**Lattice parameter a, formation energy and density of crystals of space group R-3m that contain nitrogen**

I calculated the lattice parameter a, formation energy and density of 6 crystals of space group R-3m that contain nitrogen with vdW-DF-C09. The program used was SIESTA. The results are collected in the table. The mean atomic mass follows from the formula alone. No calculation was needed for it.

| crystal | mean atomic mass (u) | a (Å) | formation energy (eV/atom) | density (g/cm³) |
|---|---|---|---|---|
| MgGeN2 | 31.24 | 3.00 | -0.7389 | 5.32 |
| Ti5C2N3 | 30.54 | 3.01 | -1.8140 | 5.27 |
| Hf5C2N3 | 95.85 | 3.22 | -1.8227 | 13.46 |
| Zr5C2N3 | 52.22 | 3.26 | -1.8090 | 7.06 |
| Y2Sc3N5 | 38.27 | 3.28 | -2.3290 | 5.10 |
| NaN3 | 16.25 | 3.59 | -0.4032 | 1.89 |

In most cases, a higher mean atomic mass goes with a higher density. Comparing Y2Sc3N5 and MgGeN2 shows an exception. The mean atomic mass is higher for Y2Sc3N5 (38.27 u) than for MgGeN2 (31.24 u). The density, however, is lower for Y2Sc3N5 (5.10 g/cm³) than for MgGeN2 (5.32 g/cm³). Y2Sc3N5 has the heavier atoms of the two. Even so, it is the less dense crystal. Its volume per atom is 12.464 Å³, against 9.752 Å³ for MgGeN2. Since density is mass per volume, this difference in volume explains the result.